# Crystals of space group R-3m that contain palladium: calculated volume per atom, c-axis Drude plasma energy and lattice parameter c

This table records the calculated volume per atom, c-axis Drude plasma energy and lattice parameter c for 6 crystals of space group R-3m that contain palladium. All calculations were done with PBEsol in GPAW 26.7.0.

```
crystal  volume per atom (Å³)  c-axis Drude plasma energy (eV)    c (Å)
PdRuO2                 11.175                            1.863  19.4496
AgPd                   15.497                            5.895  13.7575
CuPd                   13.192                            5.874  12.6790
PdRhO2                 11.975                            0.360  18.0696
PdPt                   14.768                            7.312  13.5411
PdRh                   14.087                            7.968  13.2595
```

- In this set, the c-axis Drude plasma energy was highest for PdRh, with 7.968 eV, and lowest for PdRhO2, with 0.360 eV.
- Across the table, the volume per atom was generally larger for crystals whose c-axis Drude plasma energy was higher.
- Comparing PdRh with AgPd went against the tendency: the c-axis Drude plasma energy of PdRh was higher (7.968 eV against 5.895 eV), yet its volume per atom was smaller (14.087 Å³ against 15.497 Å³).